Listed are 9 point defects in crystals that contain germanium with their density of states near the Fermi level and change in volume per atom, as calculated in the unnamed code with PBEsol.

\begin{tabular}{lrrrr}
\hline
crystal & crystal structure & defect & DOS within 0.4 eV of the Fermi level (states/eV per atom) & change in volume (\%) \\
\hline
WSiGe & Cm & Bi-doped, cell of 36 atoms & 0.224 & 2.7 \\
Ge7Pb & P3m1 & In-doped, cell of 32 atoms & 0.137 & 1.2 \\
CoCuGe2 & Pmn2\_1 & 25\% Pd & 0.404 & 3.6 \\
Ge3Sn2 & Cm & As-doped, cell of 30 atoms & 0.134 & 0.9 \\
Cr3Ge & Pm-3n & 4.17\% V & 0.729 & 0.4 \\
Ti4Si3Ge & Fmmm & 8.33\% As & 0.630 & 1.2 \\
Ge3C & R3m & 8.33\% P & 0.178 & -1.3 \\
V3GeN & Cmcm & C-doped, cell of 30 atoms & 0.775 & 0.2 \\
GePb2C & P-4m2 & 12.5\% P & 0.301 & -0.6 \\
\hline
\end{tabular}

The highest density of states near the Fermi level was found for C-doped V3GeN, at 0.775 states/eV per atom. The lowest density of states near the Fermi level was that of As-doped Ge3Sn2, at 0.134 states/eV per atom. Sorting by density of states near the Fermi level gave no clear order in change in volume per atom.